# Overview of the calculated distance to the site's neighbours and change in volume per atom of zinc-doped crystals

Calculations with MACE-MPA-0 in MACE were carried out for 13 zinc-doped crystals. The resulting distance to the site's neighbours and change in volume per atom are summarized in the table.

| crystal | crystal structure | defect | mean distance to neighbours (Å) | change in volume (%) |
|---|---|---|---|---|
| BN | zinc blende | Zn-doped, cell of 54 atoms | 1.811 | 2.840 |
| Al2SiO5 | P-1 | Zn-doped, cell of 32 atoms | 2.077 | 2.375 |
| Al5HO8 | P6_3mc | Zn-doped, cell of 28 atoms | 2.093 | 3.073 |
| Fe3Ni20B6 | Fm-3m | Zn-doped, cell of 29 atoms | 2.268 | 0.920 |
| SiGe | zinc blende | Zn-doped, cell of 54 atoms | 2.406 | 0.365 |
| AlGa2AsP2 | I-4m2 | Zn-doped, cell of 30 atoms | 2.425 | 0.084 |
| Al2AsP | P3m1 | Zn-doped, cell of 48 atoms | 2.449 | 0.330 |
| Ga2CdSe4 | I-4 | Zn-doped, cell of 35 atoms | 2.495 | 0.385 |
| Al3SbAs2 | I-4m2 | Zn-doped, cell of 30 atoms | 2.506 | 0.606 |
| Al3Cu5 | C2/m | Zn-doped, cell of 24 atoms | 2.662 | 0.749 |
| GaCuTe2 | I-42d | Zn-doped, +1.6% biaxial strain in the (001) plane, cell of 32 atoms | 2.695 | 0.733 |
| TiAlGa | I-4m2 | Zn-doped, cell of 24 atoms | 2.788 | -0.302 |
| AlPt3 | Cu3Au type | Zn-doped, cell of 32 atoms | 2.790 | 0.065 |

- In most cases, the change in volume per atom is smaller where the distance to the site's neighbours is larger.
- An exception to this tendency is provided by Zn-doped GaCuTe2 and Zn-doped AlGa2AsP2: Zn-doped GaCuTe2 has the larger distance to the site's neighbours of the two (2.695 Å against 2.425 Å), yet its change in volume per atom (0.733 %) is larger than that of Zn-doped AlGa2AsP2 (0.084 %).
- Averaged over the 4 crystals that contain gallium, the distance to the site's neighbours is 2.601 Å. For the other crystals, the average is 2.340 Å.
- Values of the distance to the site's neighbours range from 1.811 Å for Zn-doped BN to 2.790 Å for Zn-doped AlPt3.